Below are formation energy and mean nearest-neighbour distance of 14 crystals of three elements. All values were calculated in VASP with r2SCAN.

| crystal | structure | formation energy (eV/atom) | mean nearest-neighbour distance (Å) |
|---|---|---|---|
| ZnCuH2 | P4/mmm | 0.557 | 1.92 |
| Zn2PbN2 | P-3m1 | 0.245 | 2.22 |
| Si8GeSn3 | P31m | 0.152 | 2.43 |
| In4Cu7Au | P-3m1 | 0.027 | 2.62 |
| Al5BSb6 | P3m1 | -0.045 | 2.58 |
| InB5P6 | Cm | -0.157 | 2.01 |
| Al8Cu3Ir | C222 | -0.304 | 2.52 |
| Mg6SbAs3 | R-3m | -0.555 | 2.68 |
| Y3PbC | Pm-3m | -0.770 | 2.66 |
| GeSe2O6 | P2_1/c | -1.161 | 1.74 |
| HgAs2O6 | P-31m | -1.179 | 1.90 |
| CsGaCl3 | cubic perovskite | -1.576 | 2.79 |
| Mn2ZnO4 | I4_1/a | -2.000 | 1.94 |
| HfVO4 | R-3m | -3.042 | 2.07 |

At 0.557 eV/atom, the formation energy of ZnCuH2 is the highest formation energy in the table. At -3.042 eV/atom, that of HfVO4 is the lowest formation energy. Across the table, formation energy and mean nearest-neighbour distance vary without a clear relation.